The table gives mean nearest-neighbour distance and band gap for 10 films with (0001) faces that contain oxygen, calculated with PBEsol in Quantum ESPRESSO.

\begin{tabular}{lrrrr}
\hline
crystal & crystal structure & film & mean nearest-neighbour distance (Å) & band gap (eV) \\
\hline
SiO2(0001) & – & 9 Å, O at the surface & 1.593 & 3.719 \\
GeO2(0001) & P3\_121 & 5.7 Å & 1.701 & 2.100 \\
Al2O3(0001) & P3\_121 & 8.3 Å & 1.711 & 3.508 \\
Fe2O3(0001) & R-3c & 8.8 Å & 1.835 & 0.000 \\
VAlO3(0001) & R-3 & 13.6 Å & 1.872 & 0.000 \\
TiZnO3(0001) & R-3 & 4.6 Å & 1.879 & 2.824 \\
SnO2(0001) & P3\_221 & 8.3 Å & 1.955 & 1.785 \\
GaInO3(0001) & R-3 & 9.4 Å & 1.984 & 1.908 \\
ScInO3(0001) & R-3 & 9.6 Å & 2.054 & 2.963 \\
La2O3(0001) & P-3m1 & 18.1 Å & 2.416 & 3.914 \\
\hline
\end{tabular}

At the top of the range in mean nearest-neighbour distance stands La2O3(0001), with 2.416 Å. At the bottom stands SiO2(0001), with 1.593 Å. There is no clear relation between the band gap and the mean nearest-neighbour distance in this table.